**Calculated maximum zone-centre phonon frequency without LO shift, formation energy and volume per atom of crystals of two elements**

This table gathers calculated values of maximum zone-centre phonon frequency without LO shift, formation energy and volume per atom for 11 crystals of two elements. The calculations used vdW-DF-C09 and were run in SIESTA.

| crystal | structure | max. phonon at Γ, no LO shift (cm⁻¹) | formation energy (eV/atom) | volume per atom (Å³) |
|---|---|---|---|---|
| BN | P-6m2 | 1400 | -1.55 | 8.4 |
| IrO2 | rutile | 765 | -1.04 | 10.6 |
| AlN | wurtzite | 708 | -1.72 | 10.6 |
| WO3 | ReO3 type | 591 | -2.30 | 13.9 |
| ZnO | wurtzite | 559 | -1.65 | 11.8 |
| Sn5C3 | P-43m | 471 | 0.96 | 20.7 |
| PdSi2 | fluorite | 277 | -0.18 | 16.4 |
| Mg3Bi2 | P-3m1 | 232 | -0.24 | 28.2 |
| PtSe2 | CdI2 type | 219 | -0.30 | 20.5 |
| CoPt | CsCl type | 191 | 0.12 | 13.3 |
| Bi2Te3 | R-3m | 148 | -0.24 | 34.5 |

At the two ends of the maximum zone-centre phonon frequency without LO shift range sit BN, with 1400 cm⁻¹, and Bi2Te3, with 148 cm⁻¹. The maximum zone-centre phonon frequency without LO shift and the volume per atom broadly move in opposite directions: where the maximum zone-centre phonon frequency without LO shift is higher, the volume per atom is mostly smaller. Compare Sn5C3 and CoPt: the maximum zone-centre phonon frequency without LO shift is higher for Sn5C3 (471 cm⁻¹ against 191 cm⁻¹), while the volume per atom of Sn5C3 is larger (20.7 Å³ against 13.3 Å³).